# Comparing density of states near the Fermi level and net spin moment per atom among crystals of space group P3m1 that contain sulfur

For 14 crystals of space group P3m1 that contain sulfur, the density of states near the Fermi level and net spin moment per atom were computed with PBE. The program used was CP2K. The table summarises the results. The geometry of each crystal was fixed in advance by a relaxation with rev-vdW-DF2. We should point out that the mean atomic mass is simply obtained from the formula and was not calculated.

```
crystal     mean atomic mass (u)  DOS within 0.2 eV of the Fermi level (states/eV per atom)  net moment per atom (μB)
CrSbS3                        54                                                       0.43                     0.600
VSbS3                         54                                                       0.24                     0.400
V2TeSeS2                      62                                                       0.36                     0.285
Ti2CrSe4S2                    59                                                       0.40                     0.248
VMoSe3S                       69                                                       0.16                     0.150
ReSnSe2S2                     88                                                       0.40                     0.147
ReSnSeS3                      80                                                       0.40                     0.144
VWSe2S2                       76                                                       0.23                     0.142
ReSnS4                        72                                                       0.41                     0.139
Ti2VSe4S2                     59                                                       0.34                     0.114
ReMoSeS3                      76                                                       0.48                     0.088
Re2SeS3                       91                                                       0.77                     0.059
FeReSe2S2                     77                                                       1.22                     0.000
PdReSe2S2                     86                                                       0.95                     0.000
```

The 11 crystals that contain selenium have a mean net spin moment per atom of 0.125 μB, while the others have a mean of 0.380 μB. In most cases, a crystal whose net spin moment per atom is larger has a mean atomic mass that is lower. The tendency does not hold for every pair. Compare ReSnSe2S2 and ReMoSeS3: ReSnSe2S2 has the larger net spin moment per atom (0.147 μB against 0.088 μB), while its mean atomic mass is higher (88 u against 76 u).